Here we have 12 crystals that contain niobium. Their net spin moments per atom were computed with r2SCAN, using the unnamed plane-wave code. The crystal structures had been relaxed beforehand, using PBEsol. The formula alone gives the mean atomic mass, so that column does not depend on the calculations.

| crystal | structure | mean atomic mass (u) | net moment per atom (μB) |
|---|---|---|---|
| Ti2NbVO8 | Pmmm | 30.63 | 0.14 |
| ZrTi2NbGe4O16 | I222 | 34.43 | 0.04 |
| NbVO4 | P2_1/c | 34.64 | 0.33 |
| NbVO4 | P2_1 | 34.64 | 0.33 |
| Nb2NiO6 | P-1 | 37.83 | 0.22 |
| NbRuO4 | I-4m2 | 43.00 | 0.16 |
| Nb2VWO8 | Cmm2 | 45.72 | 0.24 |
| Nb2Cr3Mo3N8 | Pm | 46.36 | 0.44 |
| NbMnSi2 | P2_1 | 51.00 | 0.54 |
| TiTa2NbO8 | Imm2 | 52.56 | 0.16 |
| NbAl2Co8Ag | P3m1 | 60.52 | 1.00 |
| NbAl2Co8W | P3m1 | 66.85 | 0.90 |

There is a clear tendency in the table for a larger net spin moment per atom to come with a higher mean atomic mass. The tendency does not hold for NbVO4 (P2_1/c) compared with TiTa2NbO8. Although the net spin moment per atom of NbVO4 (P2_1/c) is larger, at 0.33 μB against 0.16 μB, its mean atomic mass of 34.64 u is lower than the 52.56 u of TiTa2NbO8. Averaged over the 8 crystals that contain oxygen, the net spin moment per atom is 0.20 μB, compared with 0.72 μB for the rest.